Each row of the table is one of 20 crystals of two elements. The columns give the density of states near the Fermi level, Fermi velocity and density from PBEsol calculations. CP2K 2026.2 was used for all of them.

| crystal | structure | DOS within 0.2 eV of the Fermi level (states/eV per atom) | mean Fermi velocity (×10⁵ m/s) | density (g/cm³) |
|---|---|---|---|---|
| AlAs | NiAs type | 0.23 | 6.396 | 4.6 |
| SiSn | NiAs type | 0.52 | 9.743 | 5.3 |
| VS | WC type | 0.72 | 3.648 | 5.4 |
| GaAs | rock salt | 0.55 | 9.818 | 6.3 |
| NbP | rock salt | 0.71 | 7.056 | 6.4 |
| SnSb | rock salt | 0.47 | 13.303 | 6.7 |
| GaN | WC type | 0.28 | 5.068 | 6.9 |
| TiCd | R-3m | 0.85 | 2.992 | 7.2 |
| ZrN | rock salt | 0.32 | 10.506 | 7.4 |
| AlMo2 | I4/mmm | 0.79 | 3.453 | 7.9 |
| PdSi | P4/nmm | 0.24 | 7.330 | 7.9 |
| AlAg2 | I4/mmm | 0.21 | 12.248 | 8.3 |
| RhSn2 | fluorite | 0.45 | 7.381 | 8.4 |
| LiHg | CsCl type | 0.29 | 12.320 | 9.9 |
| CdAg | CsCl type | 0.25 | 15.417 | 10.0 |
| LiAu | CsCl type | 0.26 | 8.459 | 11.9 |
| Cu3Pt | C2/m | 0.38 | 6.377 | 12.8 |
| TaNi2 | I4/mmm | 0.42 | 4.269 | 12.9 |
| PtPb | NiAs type | 0.49 | 8.059 | 14.8 |
| VPt3 | Cu3Au type | 1.06 | 2.701 | 18.2 |

The density is highest for VPt3 (18.2 g/cm³). It is lowest for AlAs (4.6 g/cm³). In this table, knowing the density of a crystal tells us little about its density of states near the Fermi level.